## Calculated distance to the site's neighbours and density of states near the Fermi level of point defects in crystals that contain ruthenium

Here 20 point defects in crystals that contain ruthenium are set side by side by their distance to the site's neighbours and density of states near the Fermi level. Every value was computed with r2SCAN using the unnamed code.

| crystal | crystal structure | defect | mean distance to neighbours (Å) | DOS within 0.4 eV of the Fermi level (states/eV per atom) |
|---|---|---|---|---|
| RuWO5 | Amm2 | 20% N, +0.75% biaxial strain in the (100) plane | 1.88 | 0.387 |
| BaRuO3 | P6_3/mmc | Sb-doped, cell of 30 atoms | 1.99 | 0.595 |
| Sr2RuSnO6 | I4/m | Ga-doped, cell of 40 atoms | 2.01 | 0.203 |
| RuO2 | rutile | 12.5% Zr | 2.07 | 0.590 |
| SrRuO3 | Imma | F-doped, cell of 30 atoms | 2.12 | 0.303 |
| RuWO4 | P-42_1m | P-doped, cell of 24 atoms | 2.13 | 0.209 |
| Ru2B3 | P6_3/mmc | Ni-doped, cell of 40 atoms | 2.13 | 0.219 |
| LaCd2Ru2B | P4/mmm | Ir-doped, cell of 24 atoms | 2.15 | 0.579 |
| CaRu4Sn6 | I-42m | Al-doped, cell of 33 atoms | 2.64 | 0.711 |
| NbRu3 | Cu3Au type | V-doped, cell of 32 atoms | 2.67 | 1.041 |
| NbAlRu2 | Heusler | Ga-doped, cell of 32 atoms | 2.68 | 0.070 |
| Ru | hcp | Li-doped, cell of 36 atoms | 2.69 | 0.805 |
| RhRu5 | Pmm2 | 25% Ag | 2.71 | 0.877 |
| AlRu | CsCl type | 3.7% As | 2.72 | 0.683 |
| Al6Ni3PtRu2 | P4/mmm | 4.17% Ge | 2.74 | 0.366 |
| PtRu2 | Immm | Pd-doped, cell of 27 atoms | 2.74 | 0.883 |
| Mg2Ga3Ru | R-3m | Al-doped, cell of 24 atoms | 2.81 | 0.376 |
| Al12CuRu | Amm2 | Ga-doped, cell of 56 atoms | 2.83 | 0.388 |
| ZrRuP | Pnma | 25% Hf | 2.85 | 0.508 |
| Ti4AlRu5 | P4/mmm | 12.5% Hf | 2.86 | 0.277 |

The largest distance to the site's neighbours in the table belongs to Ti4AlRu5 with 12.5% Hf, at 2.86 Å, while RuWO5 with 20% N sits at the other end with 1.88 Å. Knowing the density of states near the Fermi level of a crystal here says little about its distance to the site's neighbours, as the two do not follow each other in any clear way. A mean distance to the site's neighbours of 2.03 Å for the 6 crystals that contain oxygen stands against 2.66 Å for all the others. With a density of states near the Fermi level of 0.387 states/eV per atom for RuWO5 with 20% N and 0.388 states/eV per atom for Ga-doped Al12CuRu, the two crystals are nearly matched, but their distance to the site's neighbours is not, at 1.88 Å and 2.83 Å.